# Computed mean nearest-neighbour distance and formation energy for selected crystals of space group P-6m2 that contain germanium

The values in the table were not taken from experiment but calculated with PBEsol in VASP 6.6.1: they gave the mean nearest-neighbour distance and formation energy of 8 crystals of space group P-6m2 that contain germanium. The mean atomic mass needed no calculation of the kind described above, since it followed from the formula alone.

| crystal | mean nearest-neighbour distance (Å) | mean atomic mass (u) | formation energy (eV/atom) |
|---|---|---|---|
| Ni4SiGe | 2.3235 | 56 | -0.4553 |
| Cr2Co2SiGe | 2.3511 | 54 | -0.2377 |
| GeSn2O3 | 2.4224 | 60 | -0.7563 |
| ZrRu6Si3Ge3 | 2.4687 | 77 | -0.3169 |
| Pd2Ir2SiGe | 2.5164 | 116 | -0.2285 |
| Co2Pt2GePb | 2.5225 | 131 | 0.1866 |
| NiAuPd2Ge2 | 2.5347 | 102 | -0.1895 |
| HfPt4Ge | 2.6321 | 172 | -0.5933 |

As a rule, though not without exceptions, the crystals with the higher mean atomic mass were also those with the larger mean nearest-neighbour distance. This did not hold for Ni4SiGe and Cr2Co2SiGe. Although the mean atomic mass was higher for Ni4SiGe (56 u) than for Cr2Co2SiGe (54 u), the mean nearest-neighbour distance of Ni4SiGe (2.3235 Å) was smaller than that of Cr2Co2SiGe (2.3511 Å). Reading down the column, we found the largest mean nearest-neighbour distance for HfPt4Ge (2.6321 Å) and the smallest mean nearest-neighbour distance for Ni4SiGe (2.3235 Å).